## Sheets that contain selenium: calculated electron affinity and band gap

This table holds calculated values, not measured ones: the electron affinity and band gap of 13 sheets that contain selenium, obtained with r2SCAN in VASP. The crystal structures used here had already been relaxed with PBE+D3(BJ).

\begin{tabular}{lrrr}
\hline
crystal & form & electron affinity (eV) & band gap (eV) \\
\hline
GaSe & single layer & 3.6 & 2.53 \\
Y2Se3 & 2 layers & 4.7 & 2.18 \\
MoSe2 & turned 180°, Se over Se & 3.9 & 1.55 \\
WSe2 & 2 layers & 3.7 & 1.41 \\
InSe & turned 180°, Se over a hollow & 4.5 & 1.38 \\
Bi2Te2Se & turned 180°, Te over Te & 4.4 & 0.98 \\
ZrHf2Se3S3 & single layer & 5.1 & 0.96 \\
Sb2Se3 & 4 layers & 4.2 & 0.94 \\
Zr2Hf2Se3S5 & 2 layers & 5.3 & 0.86 \\
SnSe2 & 5 layers & 5.3 & 0.79 \\
HfSe2 & 3 layers & 5.1 & 0.70 \\
ZrSe2 & single layer & 5.2 & 0.69 \\
Pt5Se8S2 & 2 layers & 4.7 & 0.45 \\
\hline
\end{tabular}

- Of all the crystals here, GaSe has the largest band gap (2.53 eV), while Pt5Se8S2 has the smallest (0.45 eV).
- As a tendency, the electron affinity falls as the band gap rises in this table.
- Compare Zr2Hf2Se3S5 with Pt5Se8S2. Although Zr2Hf2Se3S5 has the larger band gap, 0.86 eV against 0.45 eV, its electron affinity of 5.3 eV is larger than that of Pt5Se8S2, 4.7 eV.
- A further exception is Y2Se3. Its band gap is larger than that of Sb2Se3 (2.18 eV against 0.94 eV), yet its electron affinity is larger (4.7 eV against 4.2 eV).
- If I take the 3 crystals that contain sulfur, their band gaps average 0.76 eV. For the rest of the table the average is 1.31 eV.